Results for crystals of the NiAs type: shear modulus, lattice parameter c, volume per atom and longitudinal speed of sound

The table lists the shear modulus, lattice parameter c, volume per atom and longitudinal speed of sound of 7 crystals of the NiAs type, calculated with PET-MAD-S 1.6 in UPET.

| crystal | shear modulus (GPa) | c (Å) | volume per atom (Å³) | longitudinal speed of sound (km/s) |
|---|---|---|---|---|
| TaC | 186.46 | 5.512 | 11.736 | 6.010 |
| NbP | 112.44 | 6.688 | 15.939 | 7.049 |
| AlCu | 53.41 | 8.071 | 13.295 | 5.610 |
| AlAs | 28.69 | 5.998 | 18.215 | 5.251 |
| ThBi | 26.31 | 7.736 | 35.397 | 2.898 |
| NaBr | 9.86 | 7.466 | 27.058 | 3.284 |
| CdTe | 4.65 | 7.147 | 28.578 | 2.846 |

At the top of the range in longitudinal speed of sound stood NbP with 7.049 km/s, and at the bottom CdTe with 2.846 km/s. As a tendency, crystals with a higher shear modulus also showed a higher longitudinal speed of sound. A counterexample was TaC compared with NbP. Its shear modulus of 186.46 GPa exceeded the 112.44 GPa of NbP, but its longitudinal speed of sound of 6.010 km/s was lower than the 7.049 km/s of NbP.